This table gives calculated values of the elastic constant C13 and bulk modulus for 12 crystals that contain molybdenum, obtained with PBEsol in the unnamed code.

| crystal | C13 (GPa) | bulk modulus (GPa) |
|---|---|---|
| CrMoCN (P-6m2) | 205 | 371.0 |
| Zr3MoN4 (P-6m2) | 185 | 281.9 |
| NbPt2Mo5 (P-4m2) | 160 | 275.5 |
| Hf2TiMoN4 (I4/mmm) | 125 | 300.4 |
| Nb5Mo3 (P4/mmm) | 141 | 218.3 |
| TiMo8 (I4/mmm) | 158 | 258.8 |
| Al2Mo (P6/mmm) | 80 | 163.0 |
| Ta3WMo2 (P4/mmm) | 178 | 251.3 |
| TaNb4Mo5 (P4/mmm) | 149 | 236.6 |
| Al5AgWMo (P4/mmm) | 78 | 155.0 |
| CoMo2 (I4/mcm) | 195 | 285.0 |
| WMoB (P3m1) | 188 | 287.4 |

CrMoCN has the highest bulk modulus in the table (371.0 GPa). The lowest bulk modulus is found for Al5AgWMo (155.0 GPa). Crystals with a higher elastic constant C13 tend to have a higher bulk modulus. Compare Ta3WMo2 (elastic constant C13 178 GPa, bulk modulus 251.3 GPa) with Hf2TiMoN4 (elastic constant C13 125 GPa, bulk modulus 300.4 GPa). The elastic constant C13 is higher for Ta3WMo2, but the bulk modulus is lower, contrary to the tendency. Averaged over the 3 crystals that contain nitrogen, the bulk modulus is 317.8 GPa, compared with 236.8 GPa for the rest.